This table gives calculated band gap, formation energy, volume per atom and density for 7 crystals of space group Cm that contain sulfur. The calculations used PBE and were run in SIESTA 5.4.2.

| crystal | band gap (eV) | formation energy (eV/atom) | volume per atom (Å³) | density (g/cm³) |
|---|---|---|---|---|
| Sn3TeSeS | 0.00 | -0.3965 | 30.06 | 5.5 |
| Hg2SeS | 0.00 | -0.4028 | 27.96 | 7.6 |
| Cd2SeS | 0.86 | -0.6500 | 27.50 | 5.1 |
| Ta3VS10 | 0.00 | -0.6678 | 25.30 | 4.3 |
| Zn3Cd2SeS4 | 1.39 | -0.7322 | 23.39 | 4.5 |
| Zn2SeS | 1.72 | -0.7857 | 21.74 | 4.6 |
| Mg8TeSeS6 | 1.83 | -1.3337 | 25.30 | 2.4 |

Crystals with a higher formation energy tend to have a smaller band gap. Cd2SeS and Ta3VS10 run the other way. The formation energy of Cd2SeS, at -0.6500 eV/atom, is higher than the -0.6678 eV/atom of Ta3VS10, yet the band gap of Cd2SeS is larger, at 0.86 eV against 0.00 eV. Here is a series in which a single element moves down its group: Zn2SeS 1.72 eV, Cd2SeS 0.86 eV, Hg2SeS 0.00 eV. The band gap goes down at every step.